# Calculated effective electron mass and minimum direct gap of crystals of four elements

The table below lists the effective electron mass and minimum direct gap of 8 crystals of four elements, all calculated with WC in ABINIT 10.8.3. Before these calculations, the structures were relaxed with PBEsol, a different method.

```
crystal,structure,electron mass (mₑ),minimum direct gap (eV)
Y2ScGaN4,P4mm,0.20,0.30
Y2ScInN4,P4mm,0.21,0.35
RbGeI2Br,Cm,0.26,0.75
AlGaAsP,Pmm2,0.31,1.31
Ba2ZrSnO6,P4/mmm,0.40,3.54
GaInCu2O4,P-3m1,0.47,0.94
Ba2ZrTiO6,Amm2,0.67,3.06
ZrTiPb2O6,R3m,1.18,2.73
```

There is a general tendency for the effective electron mass to be larger in crystals whose minimum direct gap is larger, even if not every pair follows it. Ba2ZrSnO6 and ZrTiPb2O6 go against this tendency. Ba2ZrSnO6 has the larger minimum direct gap (3.54 eV against 2.73 eV), yet its effective electron mass is smaller: 0.40 mₑ against 1.18 mₑ.

The effective electron mass is largest for ZrTiPb2O6, at 1.18 mₑ, and smallest for Y2ScGaN4, at 0.20 mₑ. Averaging the effective electron mass over the 3 crystals that contain zirconium gives 0.75 mₑ, compared with 0.29 mₑ for the rest.